Calculated data: density and volume per atom of 9 crystals of space group R3m. Method: PBEsol. Program: VASP 6.6.1. The column for mean atomic mass is not computed. It is taken from the chemical formula.

\begin{tabular}{lrrr}
\hline
crystal & density (g/cm³) & volume per atom (Å³) & mean atomic mass (u) \\
\hline
AlFeAs2O6 & 4.514 & 12.09 & 32.87 \\
BaMnO3 & 6.383 & 12.50 & 48.05 \\
VCoNiSi3 & 5.429 & 12.89 & 42.14 \\
Si6C & 2.499 & 17.14 & 25.79 \\
Al2GaInP4 & 3.491 & 21.55 & 45.30 \\
MgCuSe2 & 4.471 & 22.82 & 61.45 \\
SrHfPt2Bi2 & 11.799 & 25.20 & 179.04 \\
GeSn & 5.536 & 28.70 & 95.67 \\
Ge2Sn5Pb3 & 6.589 & 34.29 & 136.04 \\
\hline
\end{tabular}

For volume per atom, the top value is 34.29 Å³, for Ge2Sn5Pb3. The bottom value is 12.09 Å³, for AlFeAs2O6. The volume per atom follows the mean atomic mass in most cases. A higher mean atomic mass tends to mean a larger volume per atom. An example that breaks the trend is BaMnO3, whose mean atomic mass of 48.05 u is higher than the 25.79 u of Si6C, but whose volume per atom of 12.50 Å³ is smaller than the 17.14 Å³ of Si6C.